Maximum atomic spin moment, band gap, formation energy and degree of spin polarisation near the Fermi level of crystals that contain oxygen

Here are the maximum atomic spin moment, band gap, formation energy and degree of spin polarisation near the Fermi level for 6 crystals that contain oxygen. All values were calculated with PBEsol, using the unnamed code. Measured band gaps are usually larger than those calculated with PBEsol. Calculations of this kind don't show whether all of these crystals can be made, and some of them exist only on paper.

```
crystal	structure	max. spin moment of an atom (μB)	band gap (eV)	formation energy (eV/atom)	degree of spin polarisation (%)
MnCrO4	Cmmm	2.1	0.00	-1.85	69
Ca2FePbO6	I4/m	2.1	0.00	-1.85	57
LaCrBiO	P4/nmm	2.6	0.00	-1.39	30
Ca2Cr2O5	P4/mmm	2.2	0.00	-2.33	86
Zn2Cu3O5	R-3m	0.5	0.00	-0.77	45
Li2VGaO4	C2/m	1.4	0.00	-2.14	100
```

The lowest formation energy belongs to Ca2Cr2O5, at -2.33 eV/atom. The highest belongs to Zn2Cu3O5, at -0.77 eV/atom. The formation energy and the degree of spin polarisation near the Fermi level mostly move in opposite directions here: when the formation energy is higher, the degree of spin polarisation near the Fermi level tends to be lower. Compare Zn2Cu3O5 and LaCrBiO: the formation energy is higher for Zn2Cu3O5 (-0.77 eV/atom, against -1.39 eV/atom), but the degree of spin polarisation near the Fermi level is higher (45 %, against 30 %).